# Minimum direct gap, electron affinity and ionisation energy of films that contain indium

For 9 films that contain indium I calculated the minimum direct gap, electron affinity and ionisation energy with r2SCAN, using GPAW, and collected the results below. These runs start from structures that PBE had already relaxed.

```
crystal              crystal structure                    film  minimum direct gap (eV)  electron affinity (eV)  ionisation energy (eV)
CsInI2(10-10)                    P-3m1                   9.0 Å                     3.04                     2.4                     5.4
GaInP2(11-20)                     P3m1                   8.1 Å                     2.04                     3.7                     5.7
In2SbAs(11-20)                     R3m                   4.5 Å                     1.76                     3.7                     5.2
Al2Ga2InAs5(010)                    Cm                   8.2 Å                     1.65                     3.9                     5.4
InP(110)                   zinc blende                   6.3 Å                     1.36                     4.5                     5.4
Al5Ga5In5As9P6(010)                  –  10 Å, P at the surface                     1.32                     4.2                     5.4
In4SbAsP2(010)                      Cm                   8.7 Å                     1.23                     4.0                     5.2
CuInS2(110)                      I-42d                   9.9 Å                     0.79                     4.4                     5.2
GaInAsN(11-20)                    P3m1                   7.6 Å                     0.77                     4.6                     5.3
```

The largest minimum direct gap belongs to CsInI2(10-10) (3.04 eV), the smallest to GaInAsN(11-20) (0.77 eV). Crystals with a larger electron affinity mostly have a smaller minimum direct gap, though not in every case. This does not hold for InP(110) and In4SbAsP2(010), though: the electron affinity of InP(110) is larger (4.5 eV compared with 4.0 eV), yet its minimum direct gap is larger than that of In4SbAsP2(010) (1.36 eV compared with 1.23 eV).